### Computed formation energy, minimum optical phonon frequency and Young's modulus of selected crystals of space group C2/m that contain nitrogen

Here we collect calculated formation energy, minimum optical phonon frequency and Young's modulus for 16 crystals of space group C2/m that contain nitrogen. The calculations used PET-OMAD-S and were run in UPET 0.3.1.

```
crystal     formation energy (eV/atom)  min. optical phonon at Γ (cm⁻¹)  Young's modulus (GPa)
Sc4GaInN6                        -1.35                            112.5                 302.96
Hf4TiN5                          -1.93                            107.2                 379.08
Sc2AlIn3N6                       -0.76                            118.8                 268.06
Sc4InN5                          -1.63                            129.9                 319.64
MgGeC2N4                         -0.21                            -32.7                  96.14
YInN2                            -0.85                             98.0                 236.21
YSc4InN6                         -1.65                            134.0                 304.30
ZrNb7N8                          -1.31                             63.8                 359.03
Hf3Ti2WN6                        -1.61                            -92.6                 371.35
YSc6InN8                         -1.74                            126.8                 333.22
Hf2Ru5N7                         -0.22                           -314.4                 262.93
Zr6CN5                           -1.83                            162.1                 346.75
Y6AlGaN8                         -1.50                             67.6                 208.85
Sc5Ga2N7                         -1.52                            112.3                 323.36
Ti7NbN8                          -1.87                             70.6                 395.42
Hf3Ti4N7                         -1.93                            102.0                 379.66
```

The Young's modulus and the formation energy tend to move in opposite directions here: a higher Young's modulus usually comes with a lower formation energy. Compare ZrNb7N8 with YSc4InN6. Although ZrNb7N8 has the higher Young's modulus (359.03 GPa versus 304.30 GPa), its formation energy of -1.31 eV/atom is higher than the -1.65 eV/atom of YSc4InN6.

A word on the phonon frequencies listed here: by convention a negative value stands for an imaginary frequency, and any such value shows that the structure is unstable in this form.